### Change in volume per atom and distance to the site's neighbours for a set of point defects in crystals that contain aluminium

Calculations with PET-OMAD-S in UPET were performed for 8 point defects in crystals that contain aluminium, and the resulting change in volume per atom and distance to the site's neighbours are collected in the table below.

\begin{tabular}{lrrrr}
\hline
crystal & crystal structure & defect & change in volume (\%) & mean distance to neighbours (Å) \\
\hline
BaAlSiH & P3m1 & Sn-doped, +0.5\% biaxial strain in the (0001) plane, cell of 36 atoms & 0.6 & 1.968 \\
AlGa3In2N6 & Cm & Sn-doped, cell of 36 atoms & -0.1 & 2.071 \\
Sc2AlN3 & Immm & Sn-doped, cell of 30 atoms & 0.6 & 2.200 \\
AlRh & CsCl type & Ni-doped, cell of 32 atoms & -0.5 & 2.542 \\
Al6Cu3IrRu4 & Amm2 & 8.33\% Sn & 2.2 & 2.577 \\
Al8CuPt3 & Cmmm & Sn-doped, cell of 24 atoms & 1.9 & 2.620 \\
Al5AsP4 & I-4 & Te-doped, cell of 40 atoms & 1.0 & 2.663 \\
AlGa3As2N2 & P3m1 & 25\% Te & 3.2 & 3.216 \\
\hline
\end{tabular}

The largest change in volume per atom in the table is found for AlGa3As2N2 with 25% Te (3.2 %), the smallest for Ni-doped AlRh (−0.5 %). As a rule, the crystals with the larger change in volume per atom are also those with the larger distance to the site's neighbours. This does not hold for Sn-doped BaAlSiH and Ni-doped AlRh. The change in volume per atom of Sn-doped BaAlSiH is larger (0.6 % against −0.5 %), but its distance to the site's neighbours is smaller (1.968 Å against 2.542 Å).